The values in this table were calculated, not taken from elsewhere: formation energy, density of states near the Fermi level, basal-plane product of resistivity and mean free path and mean nearest-neighbour distance for 15 crystals that contain copper, from PBE runs in GPAW 26.7.0.

```
crystal            formation energy (eV/atom)  DOS within 0.2 eV of the Fermi level (states/eV per atom)  basal-plane product of resistivity and mean free path (×10⁻¹⁶ Ω m²)  mean nearest-neighbour distance (Å)
Al3Cu (I4/mmm)                        −0.0456                                                      0.359                                                                6.034                               2.7799
Ti2AlCu (P4/mmm)                      −0.2384                                                      1.032                                                                7.272                               2.7558
CuPt (WC type)                        −0.1338                                                      0.429                                                                6.865                               2.6921
CuPt (P4/mmm)                         −0.1180                                                      0.899                                                                6.259                               2.6717
AlCuPt2 (P4/mmm)                      −0.6838                                                      0.197                                                               25.875                               2.6711
CuIr (P4/mmm)                          0.2798                                                      1.561                                                                4.094                               2.6679
CuSn (NiAs type)                      −0.0296                                                      0.333                                                                8.655                               2.6375
AlCuMo2 (P4/mmm)                      −0.0029                                                      0.503                                                                8.388                               2.6269
TiCu (P4/nmm)                         −0.1434                                                      0.624                                                                9.726                               2.6088
AlCu (WC type)                        −0.1319                                                      0.245                                                               12.472                               2.5987
AlCuPt (P3m1)                         −0.3463                                                      0.444                                                                8.665                               2.5745
Al2Cu (I4/mcm)                        −0.1618                                                      0.347                                                                7.928                               2.5420
Al2NiCu (P-6m2)                       −0.3106                                                      0.391                                                               10.629                               2.5069
CoCu (WC type)                         0.1508                                                      0.966                                                                5.889                               2.5033
Co2Cu (CdI2 type)                      0.0741                                                      0.698                                                                7.085                               2.4561
```

AlCuPt2 had the largest basal-plane product of resistivity and mean free path in the table (25.875 ×10⁻¹⁶ Ω m²), and CuIr had the smallest basal-plane product of resistivity and mean free path (4.094 ×10⁻¹⁶ Ω m²). Crystals with a larger basal-plane product of resistivity and mean free path mostly had a lower formation energy. One exception was CuSn: its basal-plane product of resistivity and mean free path was larger than that of CuPt (WC type) (8.655 ×10⁻¹⁶ Ω m² against 6.865 ×10⁻¹⁶ Ω m²), yet its formation energy was higher (−0.0296 eV/atom against −0.1338 eV/atom). The comparison of AlCu with Ti2AlCu was one more case that did not follow the trend. The basal-plane product of resistivity and mean free path was larger for AlCu, at 12.472 ×10⁻¹⁶ Ω m² compared with 7.272 ×10⁻¹⁶ Ω m² for Ti2AlCu, yet the formation energy of AlCu was higher, at −0.1319 eV/atom compared with −0.2384 eV/atom.